Calculated values, HSE06 in VASP 6.6.1: minimum direct gaps for 10 crystals that contain oxygen, one row per crystal. Geometries: relaxed earlier with PBE, then kept fixed for these calculations. The mean atomic mass is fixed by the formula, so it is not part of the calculated results.

| crystal | structure | minimum direct gap (eV) | mean atomic mass (u) |
|---|---|---|---|
| Sr2ZrPbO6 | Amm2 | 2.368 | 56.97 |
| LuCrO3 | R-3c | 4.624 | 54.99 |
| La2YAlO6 | R-3 | 6.228 | 48.97 |
| SrZrO3 | P4mm | 5.327 | 45.37 |
| LaAlO3 | I4/mcm | 5.079 | 42.78 |
| AlGaWO6 | P-42_1m | 2.620 | 41.84 |
| ZrO2 | P4_2/mnm | 5.187 | 41.07 |
| ZrO2 | Pca2_1 | 5.665 | 41.07 |
| Zr3TiO8 | I-42m | 5.106 | 37.46 |
| Na4SiO4 | P-1 | 4.878 | 20.45 |

The mean atomic mass does not follow the minimum direct gap in any obvious way here.